### Calculated band gap and ionisation energy of films that contain indium

This table contains band gap and ionisation energy of 14 films that contain indium. The values come from PBE calculations run in VASP. Prior to these calculations, all structures had been relaxed with PBEsol.

```
crystal,crystal structure,film,band gap (eV),ionisation energy (eV)
In2O3(0001),P3_121,9.8 Å,0.6,6.865
InN(110),zinc blende,3.5 Å,1.2,5.402
GaInSb2(11-20),P3m1,11.1 Å,0.8,4.617
GaIn2N3(110),–,"11 Å, Ga at the surface",0.4,5.496
InHO2(100),Pmn2_1,9.9 Å,1.8,6.473
AlInP2(11-20),R3m,4.0 Å,2.0,5.713
In2S3(0001),R-3c,11.7 Å,0.9,6.755
In3As2P(100),Imm2,8.5 Å,1.0,4.986
InSb(110),zinc blende,11.5 Å,0.6,4.494
InAs(110),zinc blende,8.6 Å,0.9,4.884
GaInO3(10-11),R-3,8.6 Å,1.2,6.397
In2Te5(100),I4/m,12.0 Å,1.0,5.355
AlInTeC(11-20),R3m,3.9 Å,1.4,5.039
InP(110),zinc blende,22.9 Å,1.0,5.157
```

In this table, ionisation energy and band gap appear unrelated. The largest band gap in the table belongs to AlInP2(11-20) (2.0 eV), the smallest to GaIn2N3(110) (0.4 eV).